# Calculated band gap, ionisation energy and electron affinity for films that contain nitrogen

The values in the following table are band gap, ionisation energy and electron affinity for 7 films that contain nitrogen, all computed with TASK in VASP. Before these calculations, all structures were relaxed with HSE06.

| crystal | crystal structure | film | band gap (eV) | ionisation energy (eV) | electron affinity (eV) |
|---|---|---|---|---|---|
| Ba3ZnN2O(110) | P4/mmm | 14.4 Å | 1.28 | 1.9 | 0.6 |
| Mg3N2(10-10) | P6_3/mmc | 6.0 Å | 1.47 | 2.8 | 1.3 |
| SiN2(001) | Pa-3 | 4.4 Å | 4.38 | 5.7 | 1.3 |
| HC2N3(110) | Cmc2_1 | 11.6 Å | 3.75 | 6.7 | 2.9 |
| InAlN2(010) | Pna2_1 | 10.0 Å | 2.43 | 5.5 | 3.1 |
| CdGeN2(010) | Pna2_1 | 13.7 Å | 1.95 | 5.6 | 3.7 |
| TaNO(100) | P2_1/c | 14.7 Å | 2.47 | 6.9 | 4.4 |

Of all entries, TaNO(100) shows the largest electron affinity (4.4 eV) and Ba3ZnN2O(110) the smallest (0.6 eV). Crystals with a larger electron affinity tend to have a higher ionisation energy as well, though not in every case. The tendency does not hold for InAlN2(010) and SiN2(001). Although InAlN2(010) has the larger electron affinity, 3.1 eV compared with 1.3 eV, its ionisation energy of 5.5 eV is lower than the 5.7 eV of SiN2(001). CdGeN2(010) and HC2N3(110) form another exception: CdGeN2(010) has the larger electron affinity (3.7 eV against 2.9 eV), yet its ionisation energy, 5.6 eV, is lower than the 6.7 eV of HC2N3(110).